**Values of formation energy, lattice parameter a and band gap across crystals of space group P-3m1 that contain gallium**

We ran AM05 calculations in SIESTA on 9 crystals of space group P-3m1 that contain gallium and collected their formation energy, lattice parameter a and band gap in the table below.

```
crystal     formation energy (eV/atom)  a (Å)  band gap (eV)
Ga3Pt2                           −0.60  4.263           0.00
Sc2GaInO6                        −2.53  3.378           2.06
Sc2GaInSe6                       −0.93  4.303           0.00
CaAl2Ga2                         −0.15  4.140           0.00
GaInCu2O4                        −1.19  3.157           0.39
Li2GaRhO4                        −1.42  3.071           0.46
Sc2GaInS6                        −1.07  4.087           0.49
AlGaCu2O4                        −1.71  2.918           1.33
ScGaCu2O4                        −1.87  3.098           1.02
```

On the whole, the formation energy goes up as the lattice parameter a goes up. Expect some exceptions. For Sc2GaInO6 and Li2GaRhO4 the rule breaks down. The lattice parameter a is 3.378 Å for Sc2GaInO6 and 3.071 Å for Li2GaRhO4, while the formation energy is −2.53 eV/atom for Sc2GaInO6 and −1.42 eV/atom for Li2GaRhO4, so the formation energy of Sc2GaInO6 is lower. Each step down the group in Sc2GaInO6 3.378 Å, Sc2GaInS6 4.087 Å, Sc2GaInSe6 4.303 Å brings a higher value of the lattice parameter a.